Properties of crystals of space group I-42d: minimum direct gaps

For 7 crystals of space group I-42d, the minimum direct gaps were computed with HISS using the unnamed code, and the results are given in the table. For the relaxation of the structures, which was done first, HSE06 was used. Values of the mean atomic mass come from the chemical formula alone and are not outputs of the calculations.

| crystal | mean atomic mass (u) | minimum direct gap (eV) |
|---|---|---|
| ZnCN2 | 26.4 | 5.912 |
| MgHgTe2 | 120.0 | 1.897 |
| Ga2GeTe | 84.9 | 1.283 |
| CuBSe2 | 58.1 | 2.771 |
| In2GeTe | 107.5 | 0.656 |
| GeSe2 | 76.9 | 3.206 |
| Cd2SeS | 84.0 | 2.156 |

Among these crystals, ZnCN2 shows the largest minimum direct gap (5.912 eV), while In2GeTe shows the smallest (0.656 eV). As a rule, though with some exceptions, the minimum direct gap is smaller for crystals whose mean atomic mass is higher. Compared with Ga2GeTe, MgHgTe2 has a higher mean atomic mass (120.0 u versus 84.9 u) but a larger minimum direct gap (1.897 eV versus 1.283 eV), contrary to the general pattern.